Calculations with PBE in VASP 6.6.1 were carried out for 12 crystals of space group Cmmm, and the resulting volume per atom and density are tabulated below. Unlike the other columns, the mean atomic mass is obtained from the formula alone and was not calculated.

| crystal | volume per atom (Å³) | density (g/cm³) | mean atomic mass (u) |
|---|---|---|---|
| KBe2Br | 33.47 | 1.70 | 34.3 |
| Co | 12.93 | 7.57 | 58.9 |
| Ti2P2Te | 18.72 | 5.06 | 57.1 |
| Al3Ag4 | 18.31 | 6.64 | 73.2 |
| Mg4Au | 22.58 | 4.33 | 58.8 |
| Be3OsC2 | 8.12 | 8.22 | 40.2 |
| Zn3S4 | 22.72 | 3.39 | 46.3 |
| Si3Ge | 16.08 | 4.05 | 39.2 |
| Al3Si2I | 29.00 | 2.52 | 44.0 |
| PdCl4 | 26.05 | 3.17 | 49.6 |
| TaW | 17.06 | 17.75 | 182.4 |
| ScB2Sb3 | 19.55 | 6.11 | 72.0 |

A tendency can be seen in the table: where the density is higher, the volume per atom is usually smaller. If ScB2Sb3 is compared with Si3Ge, the tendency is seen to be reversed. The density of ScB2Sb3 (6.11 g/cm³) is higher than that of Si3Ge (4.05 g/cm³), whereas its volume per atom (19.55 Å³) is larger than that of Si3Ge (16.08 Å³).

For ScB2Sb3, the mean atomic mass is 72.0 u, whereas for Si3Ge it is 39.2 u. This difference is large enough that ScB2Sb3 is the denser crystal, even though each of its atoms occupies more volume. Of the crystals listed, KBe2Br has the largest volume per atom (33.47 Å³), while Be3OsC2 has the smallest volume per atom (8.12 Å³).